Here I report calculated mean nearest-neighbour distance and formation energy for 17 crystals that contain silicon. All values come from PET-OMat-S calculations carried out in UPET 0.3.1.

| crystal | structure | mean nearest-neighbour distance (Å) | formation energy (eV/atom) |
|---|---|---|---|
| NiRuSi2 | Pmc2_1 | 2.3551 | -0.544 |
| TiNiSi4 | R-3m | 2.3843 | -0.343 |
| Ni6MoSi6 | P6/mmm | 2.3828 | -0.450 |
| Si5Ge | Imm2 | 2.3732 | 0.008 |
| Zr5Si3 | I4/mcm | 2.7027 | -0.809 |
| CoPtSi2 | Pm | 2.3278 | -0.610 |
| Co2NiSi | Heusler | 2.4027 | -0.293 |
| Mg3Si | P6_3/m | 2.7413 | 0.013 |
| CoPdRu2Si8 | R3m | 2.3916 | -0.319 |
| W4MoSi7Ge3 | Cm | 2.6212 | -0.222 |
| Si7Sn | P3m1 | 2.3986 | 0.094 |
| Ni4Pd3SiGe4 | I4mm | 2.4343 | -0.302 |
| CrRu2Si | Heusler | 2.5616 | -0.401 |
| Si3Ge2C | P3m1 | 2.1607 | 0.321 |
| HfTiSi3Ge | Cm | 2.5625 | -0.505 |
| ZrMoSi3Ge | Amm2 | 2.6991 | -0.309 |
| PdPt3Si4 | P-1 | 2.4358 | -0.638 |

Si3Ge2C shows the highest formation energy in the table, 0.321 eV/atom, while Zr5Si3 shows the lowest, -0.809 eV/atom. No consistent trend links the formation energy to the mean nearest-neighbour distance among these crystals.